### Table of minimum direct gaps for crystals of three elements

We calculated the minimum direct gaps of 6 crystals of three elements with PBEsol+SOC. The calculations were run in VASP, and the results are collected in the table below. All structures were first relaxed with PBEsol. Only then were the listed properties calculated, with a different method. The mean atomic mass listed here follows from the formula alone and is not an output of the calculations.

```
crystal	structure	mean atomic mass (u)	minimum direct gap (eV)
KLuTe2	R-3m	117.32	1.75
HgPbO2	R-3m	109.95	1.69
Cs2TeBr6	Fm-3m	96.98	2.06
LaCO	C2/m	55.64	2.89
SrSnO3	R-3c	50.87	2.11
KCdF3	cubic perovskite	41.70	4.70
```

The minimum direct gap and the mean atomic mass tend to run in opposite directions here. Where the minimum direct gap is larger, the mean atomic mass is mostly lower. Compare KLuTe2 with HgPbO2: the minimum direct gap of KLuTe2 is larger (1.75 eV against 1.69 eV), while its mean atomic mass is higher (117.32 u against 109.95 u). This runs against the tendency. The minimum direct gap ranges from 1.69 eV for HgPbO2 to 4.70 eV for KCdF3.